The band gap, electron affinity and ionisation energy of 16 sheets that contain indium follow. They were calculated with GPAW 26.7.0, using HSE06@PBE. A relaxation with PBEsol preceded these calculations.

| crystal | band gap (eV) | electron affinity (eV) | ionisation energy (eV) |
|---|---|---|---|
| In4BrCl3 | 3.1 | 2.319 | 5.46 |
| In4Br3Cl | 2.8 | 2.387 | 5.16 |
| InBr | 2.9 | 2.405 | 5.35 |
| InI | 2.5 | 2.481 | 5.02 |
| GaIn2Te3 | 2.2 | 3.456 | 5.71 |
| In3Te2S | 2.5 | 3.553 | 6.05 |
| GaIn5Te4Se2 | 2.2 | 3.619 | 5.85 |
| In2Te5 | 1.7 | 3.626 | 5.31 |
| AlIn2Se3 | 2.8 | 3.644 | 6.40 |
| In2Se5 | 2.0 | 3.941 | 5.91 |
| In3Se2S | 2.6 | 3.992 | 6.55 |
| MgIn2Se4 | 1.7 | 4.185 | 5.84 |
| In2SbAsTe3Se3 | 0.9 | 4.775 | 5.65 |
| In4Se5S | 1.0 | 5.607 | 6.65 |
| Zn2In2O5 | 2.9 | 6.494 | 9.39 |
| In2Cd2O5 | 2.0 | 6.844 | 8.88 |

The highest ionisation energy belongs to Zn2In2O5, at 9.39 eV. The lowest ionisation energy belongs to InI, at 5.02 eV. The electron affinity and the ionisation energy tend to rise together. A larger electron affinity usually comes with a higher ionisation energy. An exception: In2SbAsTe3Se3 has a larger electron affinity than In3Te2S (4.775 eV against 3.553 eV). Its ionisation energy is lower all the same (5.65 eV against 6.05 eV).